### Summary of basal-plane product of resistivity and mean free path and density of states near the Fermi level for crystals of two elements

Below are the basal-plane product of resistivity and mean free path and density of states near the Fermi level of 9 crystals of two elements. All values were calculated with r2SCAN in the unnamed plane-wave code.

| crystal | basal-plane product of resistivity and mean free path (×10⁻¹⁶ Ω m²) | DOS within 0.2 eV of the Fermi level (states/eV per atom) |
|---|---|---|
| RhRu (P-3m1) | 4.41 | 0.99 |
| WN (WC type) | 5.35 | 0.49 |
| ZrP2 (P6/mmm) | 6.07 | 0.55 |
| CuPt (NiAs type) | 8.15 | 1.17 |
| In3Ni2 (P-3m1) | 13.02 | 0.33 |
| La2C (R-3m) | 16.03 | 0.66 |
| Ga2Re (P6_3/mmc) | 17.02 | 0.33 |
| AgO (P4_2/mmc) | 22.13 | 0.44 |
| CaGe2 (R-3m) | 84.28 | 0.13 |

A larger basal-plane product of resistivity and mean free path tended to go with a lower density of states near the Fermi level. One exception was CuPt: its basal-plane product of resistivity and mean free path was larger than that of WN (8.15 ×10⁻¹⁶ Ω m² against 5.35 ×10⁻¹⁶ Ω m²), yet its density of states near the Fermi level was higher (1.17 states/eV per atom against 0.49 states/eV per atom).